A look at volume per atom, density and density of states near the Fermi level across crystals that contain phosphorus

Below you'll find the volume per atom, density and density of states near the Fermi level of 12 crystals that contain phosphorus. Everything was calculated in VASP at the PBE level.

| crystal | structure | volume per atom (Å³) | density (g/cm³) | DOS within 0.2 eV of the Fermi level (states/eV per atom) |
|---|---|---|---|---|
| AlGa2BiP4 | Pm | 23.238 | 4.460 | 0.1 |
| ZrCu2P2 | P-3m1 | 15.623 | 5.958 | 0.1 |
| GaInSbP | R3m | 28.409 | 4.929 | 0.2 |
| Al3SbAsP3 | Pmm2 | 23.907 | 3.217 | 0.2 |
| Sc2AlGaP4 | P4/mmm | 18.218 | 3.538 | 0.3 |
| Ti3P2S3 | P-62m | 16.923 | 3.701 | 0.3 |
| Ta3NbP4 | Pm | 16.276 | 9.688 | 0.4 |
| Al2PBr | R-3m | 20.747 | 3.298 | 0.4 |
| CrSbPO | P4/nmm | 16.184 | 5.662 | 0.5 |
| MnMoP2 | P-3m1 | 13.559 | 6.516 | 0.5 |
| VWPC | R3m | 12.197 | 9.454 | 0.5 |
| TaCrP2 | P3m1 | 18.026 | 6.791 | 0.7 |

The largest volume per atom in the table belongs to GaInSbP, at 28.409 Å³, and the smallest to VWPC, at 12.197 Å³. Crystals with a larger volume per atom mostly have a lower density. GaInSbP and Sc2AlGaP4 don't follow the trend. The volume per atom of GaInSbP is 28.409 Å³, that of Sc2AlGaP4 18.218 Å³, yet GaInSbP has the higher density: 4.929 g/cm³ against 3.538 g/cm³. For GaInSbP, the larger volume per atom would point to a lower density, but its atoms are heavier on average, 84.3 u versus 38.8 u for Sc2AlGaP4. With density being mean atomic mass over volume per atom, that makes GaInSbP the denser one. Take the 3 crystals that contain gallium: mean volume per atom 23.288 Å³. The others: mean volume per atom 17.049 Å³. If you only looked at volume per atom, you'd call Ta3NbP4 (16.276 Å³) and CrSbPO (16.184 Å³) alike. Their density of 9.688 g/cm³ and 5.662 g/cm³ says otherwise.